### A look at change in volume per atom, distance to the site's neighbours and density of states near the Fermi level in point defects in crystals that contain aluminium

The table below lists the change in volume per atom, distance to the site's neighbours and density of states near the Fermi level of 8 point defects in crystals that contain aluminium, all calculated with HSEsol in the unnamed plane-wave code.

```
crystal,crystal structure,defect,change in volume (%),mean distance to neighbours (Å),DOS within 0.4 eV of the Fermi level (states/eV per atom)
Nb4Al3,P6/mmm,"Mo-doped, cell of 28 atoms",-0.79,3.0065,0.61
ZrAl2Ga,I4/mmm,"Zn-doped, cell of 36 atoms",0.06,2.9023,0.27
Al2WMo5,P-4m2,"Ti-doped, cell of 32 atoms",0.00,2.8461,0.31
NbAl3,I4/mmm,"Cd-doped, cell of 36 atoms",0.96,2.8393,0.18
TiAl3,Cu3Au type,"Zn-doped, cell of 32 atoms",-0.38,2.7720,0.42
AlPt,P2_13,6.25% Mn,0.85,2.7035,0.11
Al3Rh2Ru,P4/mmm,"In-doped, cell of 24 atoms",2.17,2.6279,0.19
AlRu,CsCl type,"Bi-doped, cell of 32 atoms",2.26,2.6167,0.55
```

No crystal in the table exceeds the change in volume per atom of Bi-doped AlRu, at 2.26 %, and none falls below that of Mo-doped Nb4Al3, at −0.79 %. Here change in volume per atom and distance to the site's neighbours pull in opposite directions. Where the change in volume per atom is larger, the distance to the site's neighbours is usually smaller. Not every crystal fits. Zn-doped ZrAl2Ga has a change in volume per atom of 0.06 % and Zn-doped TiAl3 one of −0.38 %, so the change in volume per atom of Zn-doped ZrAl2Ga is larger. Yet the distance to the site's neighbours of Zn-doped ZrAl2Ga is larger: 2.9023 Å against 2.7720 Å.